## Crystals of three elements, with calculated minimum direct gaps

Listed below are 9 crystals of three elements with their minimum direct gaps, as calculated with SCAN+rVV10 in VASP. Before these calculations, all structures had been relaxed using HSE06. The mean atomic mass came from the formula alone and needed no calculation.

| crystal | minimum direct gap (eV) | mean atomic mass (u) |
|---|---|---|
| HfPb2Se4 (I4/mmm) | 0.639 | 129.82 |
| Zn3Hg2Se5 (Imm2) | 0.409 | 99.22 |
| Sr2HfSe4 (I4/mmm) | 0.856 | 95.66 |
| LaLuS3 (Pnma) | 2.680 | 82.01 |
| CdSn5S6 (C2/m) | 0.596 | 74.86 |
| LaLuO3 (Pnma) | 4.839 | 72.38 |
| CaSnO3 (R-3) | 4.058 | 41.36 |
| ZnGeO3 (Pnma) | 2.637 | 37.20 |
| AlBN2 (R3m) | 4.542 | 16.45 |

Crystals with a larger minimum direct gap tended to have a lower mean atomic mass. An exception was Sr2HfSe4: its minimum direct gap of 0.856 eV was larger than the 0.596 eV of CdSn5S6, yet its mean atomic mass, 95.66 u, was higher than that of CdSn5S6, 74.86 u. Of the crystals listed, LaLuO3 had the largest minimum direct gap, 4.839 eV, and Zn3Hg2Se5 had the smallest minimum direct gap, 0.409 eV. Taken separately, the 3 crystals that contain selenium averaged 0.635 eV in minimum direct gap, while the others averaged 3.225 eV.